Below are calculated values of mean nearest-neighbour distance, work function and density of states near the Fermi level for 7 films that contain aluminium. All calculations used r2SCAN in the unnamed plane-wave code.

```json
[
  {"crystal": "TiAl4(11-20)", "crystal structure": "R-3m", "film": "8.8 Å", "mean nearest-neighbour distance (Å)": 2.73, "work function (eV)": 3.71, "DOS within 0.2 eV of the Fermi level (states/eV per atom)": 0.61},
  {"crystal": "NbAl5(10-10)", "crystal structure": "P6_322", "film": "4.3 Å", "mean nearest-neighbour distance (Å)": 2.68, "work function (eV)": 4.19, "DOS within 0.2 eV of the Fermi level (states/eV per atom)": 0.72},
  {"crystal": "Al2In2CoAu(11-20)", "crystal structure": "R-3m", "film": "4.2 Å", "mean nearest-neighbour distance (Å)": 2.52, "work function (eV)": 4.14, "DOS within 0.2 eV of the Fermi level (states/eV per atom)": 0.60},
  {"crystal": "Al3NiPt2(311)", "crystal structure": "–", "film": "7 Å, Ni at the surface", "mean nearest-neighbour distance (Å)": 2.46, "work function (eV)": 4.15, "DOS within 0.2 eV of the Fermi level (states/eV per atom)": 0.41},
  {"crystal": "AlNi(11-20)", "crystal structure": "R-3m", "film": "8.2 Å", "mean nearest-neighbour distance (Å)": 2.43, "work function (eV)": 4.33, "DOS within 0.2 eV of the Fermi level (states/eV per atom)": 0.52},
  {"crystal": "Ta2AlC(10-10)", "crystal structure": "P6_3/mmc", "film": "8.0 Å", "mean nearest-neighbour distance (Å)": 2.28, "work function (eV)": 4.28, "DOS within 0.2 eV of the Fermi level (states/eV per atom)": 0.49},
  {"crystal": "MnAl2Si(10-10)", "crystal structure": "P6_3/mmc", "film": "3.4 Å", "mean nearest-neighbour distance (Å)": 2.22, "work function (eV)": 3.52, "DOS within 0.2 eV of the Fermi level (states/eV per atom)": 0.35}
]
```

Crystals with a larger mean nearest-neighbour distance mostly have a higher density of states near the Fermi level as well. The tendency does not hold for TiAl4(11-20) and NbAl5(10-10). Although TiAl4(11-20) has the larger mean nearest-neighbour distance, 2.73 Å against 2.68 Å, its density of states near the Fermi level of 0.61 states/eV per atom is lower than the 0.72 states/eV per atom of NbAl5(10-10). The density of states near the Fermi level ranges from 0.35 states/eV per atom for MnAl2Si(10-10) to 0.72 states/eV per atom for NbAl5(10-10).